Results for crystals that contain chlorine: elastic constant C11, mean nearest-neighbour distance and minimum direct gap

VASP was used with PBEsol to calculate the elastic constant C11, mean nearest-neighbour distance and minimum direct gap of 10 crystals that contain chlorine. The table gives the results.

| crystal | C11 (GPa) | mean nearest-neighbour distance (Å) | minimum direct gap (eV) |
|---|---|---|---|
| Tl2BrCl (R-3m) | 32 | 3.20 | 1.939 |
| CsLaCl4 (R-3m) | 39 | 2.92 | 4.288 |
| RbAg3IBrCl2 (P4/mmm) | 80 | 2.89 | 2.029 |
| CsCdCl3 (cubic perovskite) | 65 | 2.82 | 2.239 |
| Cs2LiBiCl6 (Fm-3m) | 37 | 2.80 | 3.912 |
| CsAuCl3 (I4/mmm) | 30 | 2.59 | 0.611 |
| Na3LiCl4 (P-43m) | 22 | 2.50 | 4.943 |
| AlCl3 (R-3c) | 75 | 2.33 | 3.402 |
| Li3Cl2F (I4/mmm) | 74 | 2.11 | 6.206 |
| RbClO4 (P4_2/nmc) | 28 | 1.73 | 5.556 |

Knowing the mean nearest-neighbour distance of a crystal in this table says little about its elastic constant C11.